# Band gaps of crystals with the cubic perovskite structure

Using VASP and PBE0, the band gaps were calculated for 18 crystals with the cubic perovskite structure. The results are tabulated below. Structural relaxation was carried out beforehand with PBEsol, and the resulting structures were used without further change. Of the quantities listed, the mean atomic mass is the one determined by the formula and not by the calculations.

| crystal | mean atomic mass (u) | band gap (eV) |
|---|---|---|
| RbMnH3 | 29 | 3.991 |
| TiGeO3 | 34 | 3.865 |
| MgTiO3 | 24 | 3.811 |
| KMnH3 | 19 | 4.274 |
| NaMnH3 | 16 | 3.266 |
| SrTiO3 | 37 | 4.067 |
| ZrGeO3 | 42 | 3.226 |
| SnPbO3 | 75 | 3.926 |
| BaTiO3 | 47 | 3.916 |
| CaHfO3 | 53 | 6.051 |
| CsMnH3 | 38 | 3.568 |
| GeSnO3 | 48 | 3.691 |
| CsPbBr3 | 116 | 2.994 |
| YAlO3 | 33 | 5.152 |
| KNbO3 | 36 | 3.581 |
| SrSnO3 | 51 | 3.877 |
| CaTiO3 | 27 | 4.154 |
| AgNbO3 | 50 | 3.460 |

Within this table, knowing the band gap of a crystal gives little indication of its mean atomic mass. Although their band gaps are almost equal, at 3.865 eV and 3.926 eV, TiGeO3 and SnPbO3 differ markedly in mean atomic mass: 34 u against 75 u. Among the crystals listed, CaHfO3 has the largest band gap, at 6.051 eV, while CsPbBr3 has the smallest, at 2.994 eV. In the sequence MgTiO3 3.811 eV, CaTiO3 4.154 eV, SrTiO3 4.067 eV, BaTiO3 3.916 eV, where a single element descends its group, the band gap is not monotonic.